Below are 19 films with (100) faces with their surface energy, mean nearest-neighbour distance and work function, each calculated with PBEsol using the unnamed plane-wave code.

| crystal | crystal structure | film | surface energy (J/m²) | mean nearest-neighbour distance (Å) | work function (eV) |
|---|---|---|---|---|---|
| In3Ru(100) | P4_2/mnm | 10.5 Å | 1.55 | 2.658 | 4.114 |
| TaNb3S8(100) | Cmmm | 4.2 Å | 0.86 | 2.379 | 5.405 |
| ReGe2(100) | C2/m | 12.0 Å | 1.83 | 2.522 | 4.694 |
| BaCo2Ge2(100) | I4/mmm | 5.9 Å | 1.23 | 2.435 | 3.352 |
| NbWO4(100) | Cmmm | 3.5 Å | 1.51 | 1.942 | 5.993 |
| Bi2SeO2(100) | I4/mmm | 5.8 Å | 0.85 | 2.388 | 4.262 |
| Ni3Sn(100) | Pmmn | 8.4 Å | 1.68 | 2.517 | 4.852 |
| In(100) | I4/mmm | 6.7 Å | 0.52 | 3.225 | 4.110 |
| AgSi4(100) | Fmmm | 4.9 Å | 0.44 | 2.426 | 4.635 |
| YMnSi(100) | P4/nmm | 3.9 Å | 1.79 | 2.502 | 3.301 |
| Ni4SiGe(100) | Pmn2_1 | 3.7 Å | 2.04 | 2.355 | 4.817 |
| AlBP2(100) | C2/m | 11.8 Å | 0.80 | 2.004 | 5.271 |
| ZrTiSi2Ge2(100) | C2 | 10.9 Å | 1.69 | 2.578 | 4.076 |
| Sr2As(100) | I4/mmm | 7.1 Å | 0.53 | 3.183 | 2.616 |
| Ta2Ni3(100) | P4/nmm | 4.7 Å | 3.22 | 2.489 | 4.327 |
| La2SbTe3(100) | P4/nmm | 6.6 Å | 0.90 | 3.108 | 4.077 |
| Sr2Cu3O5(100) | Cmmm | 7.8 Å | 0.95 | 1.981 | 4.313 |
| YRh2Ge2(100) | I4/mmm | 4.1 Å | 1.74 | 2.471 | 4.429 |
| Ca4Bi2O(100) | I4/mmm | 11.7 Å | 0.92 | 2.669 | 3.317 |

In this table, In(100) has the largest mean nearest-neighbour distance, at 3.225 Å, and NbWO4(100) the smallest, at 1.942 Å. The mean nearest-neighbour distance and the work function tend to move in opposite directions, so a larger mean nearest-neighbour distance usually comes with a smaller work function. Compare Ni3Sn(100) and Bi2SeO2(100). The mean nearest-neighbour distance is larger for Ni3Sn(100) (2.517 Å against 2.388 Å), but the work function of Ni3Sn(100) is larger (4.852 eV against 4.262 eV), contrary to the trend. For In(100) and Sr2As(100), the mean nearest-neighbour distance hardly differs (3.225 Å against 3.183 Å), whereas the work function does (4.110 eV against 2.616 eV).